Below are the minimum direct gap, longitudinal speed of sound and elastic constant C13 of 6 crystals of space group I-4m2 that contain germanium. None of these numbers are measured. They come from r2SCAN calculations done in VASP.

| crystal | minimum direct gap (eV) | longitudinal speed of sound (km/s) | C13 (GPa) |
|---|---|---|---|
| SiGe | 0.76 | 6.6 | 54.23 |
| Hf2SiGeO8 | 5.62 | 7.2 | 154.09 |
| Si2Ge | 0.80 | 7.2 | 54.61 |
| SiGeSn2O8 | 2.47 | 7.5 | 146.22 |
| Zr2SiGeO8 | 5.45 | 8.4 | 149.58 |
| Ti2SiGeO8 | 3.12 | 9.0 | 177.54 |

If you compare elastic constants C13 and longitudinal speeds of sound, the crystals with the higher elastic constants C13 mostly also have the higher longitudinal speeds of sound. Hf2SiGeO8 and SiGeSn2O8 are a case where the trend breaks. Although Hf2SiGeO8 has the higher elastic constant C13, at 154.09 GPa versus 146.22 GPa, its longitudinal speed of sound is lower, at 7.2 km/s versus 7.5 km/s.